**Data brief on films that contain silicon: density of states near the Fermi level and work function**

The table holds calculated density of states near the Fermi level and work function for 10 films that contain silicon. All runs used rev-vdW-DF2 in CP2K. Structures had been relaxed with PBE prior to these runs.

```
crystal         crystal structure                    film  DOS within 0.2 eV of the Fermi level (states/eV per atom)  work function (eV)
HfTiSi4(110)                 F222                   4.3 Å                                                        0.5                 3.9
TaSiC2(11-20)                 R3m                   8.0 Å                                                        0.2                 4.4
Si3SnC2(11-20)               P3m1                   7.0 Å                                                        0.2                 4.5
TiMoSi2(100)                    –  8 Å, Ti at the surface                                                        0.7                 4.5
TiTaSi2(11-20)               R-3m                   3.6 Å                                                        0.6                 4.6
WSiGe(110)                   I4mm                   9.2 Å                                                        0.6                 4.7
SnGeSiC(11-20)               P3m1                   5.6 Å                                                        0.4                 4.8
MoSiC2(11-20)              P6_3mc                   4.7 Å                                                        0.3                 4.9
WMoSi4(110)                  Cmme                   7.9 Å                                                        0.4                 5.0
ZnIr2Si2(0001)              P-3m1                  11.0 Å                                                        0.3                 5.2
```

The crystals that contain titanium, 3 in number, average 0.6 states/eV per atom in density of states near the Fermi level, while the rest average 0.3 states/eV per atom. The density of states near the Fermi level does not follow the work function in any clear way here.